### Refractive index at 589 nm, extinction coefficient at 589 nm and refractive index at 193 nm of crystals that contain silicon

This table covers 9 crystals that contain silicon. For each crystal it gives the refractive index at 589 nm, extinction coefficient at 589 nm and refractive index at 193 nm. The values come from calculations with r2SCAN (shifted to the PBE0 gap) in VASP.

| crystal | structure | refractive index at 589 nm | extinction coefficient at 589 nm | refractive index at 193 nm |
|---|---|---|---|---|
| CuSiBiS | R3m | 3.66 | 0.3 | 2.094 |
| CuSiSbS | R3m | 3.30 | 0.0 | 2.017 |
| CuSiAsS | R3m | 3.15 | 0.1 | 2.215 |
| Ca12Si3SnO4 | Im-3m | 3.15 | 1.1 | 1.292 |
| Ca6SiSnO2 | P4/mmm | 3.12 | 1.2 | 1.249 |
| Ca12SiSn3O4 | Im-3m | 3.11 | 1.2 | 1.260 |
| Ca3SiO | Pm-3m | 3.07 | 1.0 | 1.305 |
| CuSiPS | R3m | 3.03 | 0.0 | 2.675 |
| CdCu2SiSe4 | I-42m | 2.88 | 0.0 | 2.456 |

The refractive index at 193 nm ranges from 1.249 for Ca6SiSnO2 to 2.675 for CuSiPS. As a rule, a higher refractive index at 193 nm goes with a lower extinction coefficient at 589 nm in this table. The tendency does not hold for CuSiAsS and CuSiSbS. The refractive index at 193 nm of CuSiAsS is 2.215, that of CuSiSbS is 2.017. The extinction coefficient at 589 nm of CuSiAsS is 0.1, that of CuSiSbS is 0.0, so it is higher for CuSiAsS. Group the crystals by whether they contain calcium. There are 4 that do, with a mean refractive index at 193 nm of 1.276. The others have a mean refractive index at 193 nm of 2.291.